Calculations with PBEsol in VASP gave the basal-plane Drude plasma energy, transverse speed of sound and basal-plane product of resistivity and mean free path of the 8 crystals of two elements listed here. The column of mean atomic masses was obtained from the formulas, not from the calculations.

```
crystal  structure  basal-plane Drude plasma energy (eV)  mean atomic mass (u)  transverse speed of sound (km/s)  basal-plane product of resistivity and mean free path (×10⁻¹⁶ Ω m²)
TlCd        P4/mmm                                  9.26                 158.4                             0.698                                                                  7.9
LiIr       WC type                                  8.70                  99.6                             2.312                                                                  5.3
TaNb        P4/nmm                                  8.31                 136.9                             2.015                                                                  4.6
In2Pd       P4/mmm                                  6.69                 112.0                             1.593                                                                 10.9
CdPt        P4/mmm                                  6.64                 153.7                             1.937                                                                 12.0
NiPd        P4/nmm                                  6.24                  82.6                             2.676                                                                  5.8
SrCu5       P6/mmm                                  4.97                  67.6                             2.235                                                                 12.5
TiGa3       I4/mmm                                  4.81                  64.3                             3.447                                                                 13.9
```

TiGa3 showed the highest transverse speed of sound in the table (3.447 km/s), while the lowest transverse speed of sound, 0.698 km/s, was found for TlCd. The crystals with the higher transverse speed of sound generally had the lower mean atomic mass. The tendency did not hold for LiIr and SrCu5. With a higher transverse speed of sound (2.312 km/s against 2.235 km/s), LiIr nevertheless had the higher mean atomic mass of the two (99.6 u against 67.6 u).